Calculations with VASP 6.6.1 at the r2SCAN level furnish the ionisation energy, minimum direct gap and mean nearest-neighbour distance of the 8 films with (001) faces collected in the following table.

```json
[
  {"crystal": "MgF2(001)", "crystal structure": "Pa-3", "film": "7.4 Å", "ionisation energy (eV)": 8.565, "minimum direct gap (eV)": 6.49, "mean nearest-neighbour distance (Å)": 1.93},
  {"crystal": "TiO2(001)", "crystal structure": "Pbcn", "film": "7.3 Å", "ionisation energy (eV)": 6.962, "minimum direct gap (eV)": 2.51, "mean nearest-neighbour distance (Å)": 1.86},
  {"crystal": "SnS2(001)", "crystal structure": "Fd-3m", "film": "5.2 Å", "ionisation energy (eV)": 6.157, "minimum direct gap (eV)": 1.70, "mean nearest-neighbour distance (Å)": 2.47},
  {"crystal": "AgBr(001)", "crystal structure": "rock salt", "film": "14.2 Å", "ionisation energy (eV)": 5.580, "minimum direct gap (eV)": 2.69, "mean nearest-neighbour distance (Å)": 2.86},
  {"crystal": "RuSe2(001)", "crystal structure": "Pa-3", "film": "6.0 Å", "ionisation energy (eV)": 5.029, "minimum direct gap (eV)": 0.77, "mean nearest-neighbour distance (Å)": 2.40},
  {"crystal": "GaAs(001)", "crystal structure": "Pa-3", "film": "10.6 Å", "ionisation energy (eV)": 5.024, "minimum direct gap (eV)": 0.88, "mean nearest-neighbour distance (Å)": 2.40},
  {"crystal": "PbSe(001)", "crystal structure": "rock salt", "film": "15.5 Å", "ionisation energy (eV)": 4.613, "minimum direct gap (eV)": 1.04, "mean nearest-neighbour distance (Å)": 2.95},
  {"crystal": "ScAlN2(001)", "crystal structure": "–", "film": "8 Å, Sc at the surface", "ionisation energy (eV)": 2.392, "minimum direct gap (eV)": 0.74, "mean nearest-neighbour distance (Å)": 2.02}
]
```

The minimum direct gap is largest for MgF2(001), with 6.49 eV, and smallest for ScAlN2(001), with 0.74 eV. In most cases, the crystal with the larger minimum direct gap of a given pair is also the one with the higher ionisation energy. Compare PbSe(001) with RuSe2(001). With 1.04 eV against 0.77 eV, PbSe(001) has a larger minimum direct gap, yet its ionisation energy of 4.613 eV is lower than the 5.029 eV of RuSe2(001).